# Point defects in crystals that contain sulfur: maximum gap near the Fermi level, change in volume per atom and distance to the site's neighbours

The table lists the maximum gap near the Fermi level, change in volume per atom and distance to the site's neighbours of 11 point defects in crystals that contain sulfur. All values were calculated with HSE06 in the unnamed plane-wave code.

```
crystal,crystal structure,defect,max. gap near the Fermi level (eV),change in volume (%),mean distance to neighbours (Å)
PbS,rock salt,6.25% Mg,0.830,-1.9,2.77
GaCuHg2S4,I-4,10% Ag,1.103,-0.6,2.55
Mg3Pb4Se4S3,R3m,"Cl-doped, cell of 42 atoms",0.511,-0.1,3.01
CdS,wurtzite,"Hg-doped, cell of 36 atoms",2.065,0.1,2.56
Cu2ZnSnS4,I-42m,"Zr-doped, cell of 32 atoms",1.507,0.2,2.42
ZnS,wurtzite,"W-doped, cell of 36 atoms",2.322,0.5,2.35
Ga2S3,P6_1,"Se-doped, cell of 30 atoms",2.871,0.7,2.43
SnS,Pnma,"Zn-doped, cell of 32 atoms",1.450,0.7,2.28
GeS2,I-42d,3.12% Te,3.049,1.7,2.54
AlGaCu2S4,I-42m,25% Zn,1.565,3.9,2.35
AlAg2BS4,I-4,"In-doped, cell of 40 atoms",2.984,4.1,2.43
```

At 4.1 %, the change in volume per atom of In-doped AlAg2BS4 is the largest in the set. The change in volume per atom of PbS with 6.25% Mg is the smallest, at -1.9 %. Crystals with a larger change in volume per atom mostly have a larger maximum gap near the Fermi level as well. For Zn-doped SnS and Hg-doped CdS the order is not as expected. Zn-doped SnS has a larger change in volume per atom (0.7 % against 0.1 %) and a smaller maximum gap near the Fermi level (1.450 eV against 2.065 eV).